The table lists the surface energy and mean nearest-neighbour distance of 7 films with (010) faces that contain molybdenum, calculated with MACE-MPA-0 in MACE 0.3.16.

```
crystal       crystal structure    film  surface energy (J/m²)  mean nearest-neighbour distance (Å)
TaMo5(010)                 Cmmm  13.5 Å                    2.9                               2.7201
TaW2Mo3(010)               Cmm2   9.0 Å                    2.9                               2.7124
MnMo(010)                  Cmmm  10.6 Å                    2.6                               2.5844
Ta2Mo3(010)                Fmmm   4.6 Å                    2.5                               2.6723
Ta3Mo2(010)                Fmmm   4.6 Å                    2.4                               2.6963
WMo2Si6(010)               Immm   7.8 Å                    2.3                               2.5781
HfMoAs4(010)                 Cm   5.0 Å                    1.2                               2.5171
```

Most crystals with a larger mean nearest-neighbour distance also show a higher surface energy. Ta3Mo2(010) has a larger mean nearest-neighbour distance than MnMo(010), 2.6963 Å against 2.5844 Å. Its surface energy is nevertheless lower, 2.4 J/m² against 2.6 J/m². The largest mean nearest-neighbour distance in the table belongs to TaMo5(010), at 2.7201 Å, and the smallest to HfMoAs4(010), at 2.5171 Å.